## A comparison of minimum direct gap, effective electron mass, volume per atom and density in crystals of space group R-3m

The table below lists the minimum direct gap, effective electron mass, volume per atom and density of 11 crystals of space group R-3m, calculated with PBE+D3(BJ) in GPAW 26.7.0.

| crystal | minimum direct gap (eV) | electron mass (mₑ) | volume per atom (Å³) | density (g/cm³) |
|---|---|---|---|---|
| CdCl2 | 3.630 | 0.37 | 24.9 | 4.083 |
| B4PN3 | 2.659 | 0.65 | 10.9 | 2.206 |
| Ta2Mo2O11 | 2.597 | 0.71 | 15.6 | 5.164 |
| InCuO2 | 0.723 | 0.48 | 13.9 | 6.290 |
| MgCl2 | 5.574 | 0.38 | 22.0 | 2.397 |
| Bi3SbS6 | 0.359 | 0.19 | 25.0 | 6.261 |
| Bi2S3 | 0.525 | 0.20 | 25.4 | 6.722 |
| GaS | 1.433 | 0.19 | 21.8 | 3.879 |
| CdBr2 | 2.940 | 0.27 | 29.0 | 5.197 |
| Bi2TeSe2 | 0.514 | 0.12 | 29.8 | 7.838 |
| Cd2I3Cl | 1.915 | 0.45 | 33.5 | 5.296 |

In the majority of cases, the crystals of larger minimum direct gap are those of lower density. One departure from the trend concerns CdBr2 and GaS. With 2.940 eV against 1.433 eV, CdBr2 has the larger minimum direct gap, but its density (5.197 g/cm³) is higher than that of GaS (3.879 g/cm³). Another departure is seen for CdCl2 relative to B4PN3, where a larger minimum direct gap of 3.630 eV, against 2.659 eV, is accompanied by a density that is higher (4.083 g/cm³ as opposed to 2.206 g/cm³ for B4PN3). The mean density is 6.940 g/cm³ for the 3 entries that contain bismuth and 4.314 g/cm³ for all other entries.